The table lists the elastic constant C44, bulk modulus and mean nearest-neighbour distance of 9 crystals that contain magnesium, calculated with MACE-MPA-0 in MACE 0.3.16.

```
crystal     structure  C44 (GPa)  bulk modulus (GPa)  mean nearest-neighbour distance (Å)
MgSnAsP           R3m       7.74                47.0                               2.5227
Mg10CdPb        P-62m      14.90                36.8                               3.1541
MgGeSbN          P3m1      17.85                49.2                               2.1416
MgGa2P2          R-3m      26.89                71.3                               2.4925
Mg3Zn2CuO6       P3m1      36.25               126.2                               1.9853
MgZn5O6          P3m1      36.81               129.4                               1.9995
MgAl4PbO8       F-43m      54.74               159.5                               1.9853
MgZn4O5           I-4      66.10               126.5                               1.9955
Mg3CdO4         Pm-3m      90.95               141.1                               2.2209
```

Crystals with a larger mean nearest-neighbour distance mostly have a lower bulk modulus. Mg3CdO4 runs against this: its mean nearest-neighbour distance is larger than that of Mg3Zn2CuO6 (2.2209 Å against 1.9853 Å), but its bulk modulus is higher (141.1 GPa against 126.2 GPa). The calculations say nothing about whether all of these crystals can be made. Some have been described only on paper.